**Films that contain nitrogen compared by surface energy and mean nearest-neighbour distance**

Here are 11 films that contain nitrogen with their surface energy and mean nearest-neighbour distance, all calculated with PET-OMat-S in UPET 0.3.1.

| crystal | crystal structure | film | surface energy (J/m²) | mean nearest-neighbour distance (Å) |
|---|---|---|---|---|
| MgHf2IN3(110) | P4/mmm | 11.2 Å | 0.480 | 2.2887 |
| AlBN2(11-20) | P3m1 | 5.7 Å | 0.545 | 1.5493 |
| TaNO(110) | P2_1/c | 3.5 Å | 1.235 | 1.9263 |
| Hf4CN2(100) | I4/mmm | 8.9 Å | 1.557 | 2.2068 |
| AlFe6AsN2(100) | I-42m | 5.2 Å | 1.577 | 1.9257 |
| Hf4N3(100) | I4/mmm | 11.3 Å | 1.612 | 2.2132 |
| Sc3In2N5(100) | C2/m | 18.7 Å | 2.081 | 2.2172 |
| Zr2HfN3(10-10) | P-3m1 | 11.1 Å | 2.270 | 2.1793 |
| ZrRuN2(11-20) | R-3m | 5.0 Å | 2.568 | 2.1249 |
| VWN2(100) | Imm2 | 4.2 Å | 2.697 | 2.0253 |
| Ti3CN2(10-10) | P-3m1 | 7.8 Å | 2.992 | 1.9910 |

The surface energy tells you little about the mean nearest-neighbour distance here. The two show no clear link in this table. The surface energy ranges from 0.480 J/m² for MgHf2IN3(110) up to 2.992 J/m² for Ti3CN2(10-10).